I ran rev-vdW-DF2 calculations in VASP 6.6.1 for 14 crystals of four elements, and the table gives the mean nearest-neighbour distance and density that came out of them. I did not calculate the mean atomic mass. It comes directly from the chemical formula.

```
crystal             mean atomic mass (u)  mean nearest-neighbour distance (Å)  density (g/cm³)
Sr3As4P2Cl4 (P3m1)                    59                                2.559            3.856
Zr2TeSeS2 (P2/m)                      76                                2.645            4.957
ZrPbSeS2 (Pm)                         88                                2.634            5.712
HfWMo2S8 (P-6m2)                      68                                2.446            5.977
TiAs2O6F2 (P-3m1)                     30                                1.715            3.538
TiSn2Se3S3 (Cm)                       69                                2.560            4.825
HfWSe2S2 (P3m1)                       97                                2.528            7.666
Ti2TeSeC (Cmcm)                       63                                2.337            4.928
CoMoSe2S2 (Cm)                        63                                2.337            5.748
SnPbTeSe (Pm)                        133                                3.017            7.053
VWTe2Se2 (P3m1)                      108                                2.587            7.867
Nb2Si6Ge3C5 (P3m1)                    40                                2.061            4.618
Au2SnPbS5 (P3m1)                      98                                2.612            7.627
AuBNCl (P3m1)                         64                                1.756            7.262
```

The mean nearest-neighbour distance ranges from 1.715 Å for TiAs2O6F2 to 3.017 Å for SnPbTeSe. On the whole, the mean nearest-neighbour distance is larger where the mean atomic mass is higher, though not in every case.

VWTe2Se2 and Zr2TeSeS2 go against this: with 108 u against 76 u, VWTe2Se2 has the higher mean atomic mass, while its mean nearest-neighbour distance (2.587 Å) is smaller than that of Zr2TeSeS2 (2.645 Å). In mean atomic mass, Ti2TeSeC and AuBNCl are nearly twins (63 u and 64 u). In mean nearest-neighbour distance they are not, with 2.337 Å for Ti2TeSeC and 1.756 Å for AuBNCl.